## Values of defect formation energy and density of states near the Fermi level for a set of hydrogen interstitials

We look at 7 hydrogen interstitials in this table. The columns hold the defect formation energy and density of states near the Fermi level. Every value was calculated with VASP 6.6.1 using PBEsol.

| crystal | crystal structure | defect | defect formation energy (eV) | DOS within 0.4 eV of the Fermi level (states/eV per atom) |
|---|---|---|---|---|
| LiHg3 | P6_3/mmc | H interstitial, +1.2% biaxial strain in the (0001) plane, cell of 25 atoms | 1.2 | 0.28 |
| WGe2 | I4/mmm | H interstitial, cell of 28 atoms | 1.0 | 0.26 |
| HfGe2 | Cmcm | H interstitial, cell of 31 atoms | 1.0 | 0.31 |
| ReB2 | P6_3/mmc | H interstitial, cell of 25 atoms | 1.0 | 0.19 |
| ThCr2Si2 | I4/mmm | H interstitial, cell of 26 atoms | 0.1 | 0.83 |
| Hf2Cu | I4/mmm | H interstitial, −0.8% biaxial strain in the (001) plane, cell of 28 atoms | -0.5 | 0.60 |
| Ti3Sb | Pm-3n | H interstitial, cell of 33 atoms | -0.7 | 1.42 |

A rough rule holds in this set. A higher defect formation energy tends to come with a lower density of states near the Fermi level. Treat it as a tendency only. The trend does not hold for every pair. Compare the H interstitial in LiHg3 with the H interstitial in ReB2. The defect formation energy of the H interstitial in LiHg3 is 1.2 eV, that of the H interstitial in ReB2 is 1.0 eV. But the density of states near the Fermi level of the H interstitial in LiHg3 is higher, at 0.28 states/eV per atom against 0.19 states/eV per atom. The defect energies refer to exchange of atoms with the pure elements. The defects themselves are neutral.